For 11 crystals that contain titanium, maximum atomic orbital moment and maximum atomic spin moment were calculated with r2SCAN+SOC using VASP. The results are given below. Structural relaxation was performed separately, with r2SCAN. Mean atomic mass is listed for reference. It is determined by the formula and not by the calculations.

| crystal | mean atomic mass (u) | max. orbital moment of an atom (μB) | max. spin moment of an atom (μB) |
|---|---|---|---|
| TiSnH6 (Fm-3m) | 21.6 | 0.07 | 1.468 |
| TiNbV2O8 (P2/m) | 30.9 | 0.03 | 1.443 |
| TiN (WC type) | 30.9 | 0.01 | 0.600 |
| Ti3VN4 (Pm-3m) | 31.3 | 0.03 | 1.610 |
| TiGaO3 (R3c) | 33.1 | 0.03 | 0.892 |
| LaTiAl2O6 (P4/mmm) | 33.7 | 0.02 | 1.030 |
| Sr2TiRuO6 (Fm-3m) | 42.0 | 0.03 | 1.432 |
| TiAlCu2 (P4/mmm) | 50.5 | 0.01 | 0.703 |
| MgTiPt2 (P4/mmm) | 115.6 | 0.01 | 0.504 |
| TiAu (CsCl type) | 122.4 | 0.03 | 0.813 |
| TiHg (P4/nmm) | 124.2 | 0.01 | 0.429 |

The largest value of maximum atomic spin moment is found for Ti3VN4, the smallest for TiHg. The two values are 1.610 μB and 0.429 μB. On the whole, maximum atomic orbital moment follows maximum atomic spin moment. Entries with a larger maximum atomic spin moment mostly show a larger maximum atomic orbital moment. Compare LaTiAl2O6 (maximum atomic spin moment 1.030 μB, maximum atomic orbital moment 0.02 μB) with TiAu (maximum atomic spin moment 0.813 μB, maximum atomic orbital moment 0.03 μB). Here the crystal with the larger maximum atomic spin moment has the smaller maximum atomic orbital moment. TiSnH6 and TiNbV2O8 have nearly the same maximum atomic spin moment (1.468 μB and 1.443 μB) but clearly different maximum atomic orbital moments (0.07 μB and 0.03 μB).